### Computed distance to the site's neighbours and change in volume per atom for point defects in crystals that contain gallium

Calculations with PBE in VASP 6.6.1 yield the distance to the site's neighbours and change in volume per atom of the 17 point defects in crystals that contain gallium in the table.

```
crystal,crystal structure,defect,mean distance to neighbours (Å),change in volume (%)
AlGaIn2Sb4,P3m1,"Zn-doped, cell of 32 atoms",2.66,-1.8
BaGaGeH,Cm,"25% La, +4.5% biaxial strain in the (11-20) plane",2.39,-1.3
Al2GaIn3Sb3As3,Cm,16.7% Ge,2.63,-1.0
Ta3Ga2,P4/mbm,12.5% Si,2.64,-0.7
AlGaSbP,P3m1,"Zn-doped, cell of 36 atoms",2.53,-0.6
Al4GaInN6,P3m1,"Zn-doped, cell of 36 atoms",2.06,0.9
YScGa4N6,Cm,8.33% C,2.20,0.9
GaInAs2,R3m,"25% Sn, +0.8% biaxial strain in the (0001) plane",2.69,1.2
AlGaIn3Sb5,Cm,"Pb-doped, cell of 30 atoms",2.98,1.3
Al2Ga3As5,R3m,6.67% Sn,2.60,1.6
GaSb,wurtzite,12.5% Te,2.80,1.7
Ga3SbAs2,P3m1,3.7% Pb,2.81,1.7
Al2Ga2BiAs3,Pm,25% Cd,2.66,2.0
AlGaInN3,Cm,"Pb-doped, cell of 24 atoms",2.24,2.0
Al2Ga3InN6,P3m1,"Ge-doped, cell of 36 atoms",2.43,3.8
GaInSb2,R3m,25% Te,2.98,4.8
GaInN2,R3m,"Se-doped, cell of 28 atoms",2.50,5.8
```

Across these crystals, the change in volume per atom gives no clear indication of the distance to the site's neighbours.